Calculated ionisation energy and band gap are tabulated for 7 films that contain oxygen. Calculations were done with EV93 in VASP 6.6.1. A separate HSE06 relaxation preceded these calculations.

| crystal | crystal structure | film | ionisation energy (eV) | band gap (eV) |
|---|---|---|---|---|
| CoAs2O6(10-11) | P-31m | 9.1 Å | 5.94 | 0.9 |
| SrO2(100) | Cmcm | 7.7 Å | 3.54 | 1.9 |
| GeO2(10-11) | P3_121 | 6.9 Å | 7.19 | 2.0 |
| Ba3Lu2O6(101) | I4/mmm | 12.6 Å | 3.60 | 2.2 |
| Li2O(001) | Pnma | 11.7 Å | 3.43 | 2.3 |
| GaBiO3(001) | Pcca | 19.8 Å | 4.23 | 2.3 |
| NbGaO4(010) | P2/c | 16.7 Å | 6.75 | 3.1 |

No consistent trend links the ionisation energy to the band gap across these crystals. The largest band gap is found for NbGaO4(010) (3.1 eV), the smallest for CoAs2O6(10-11) (0.9 eV).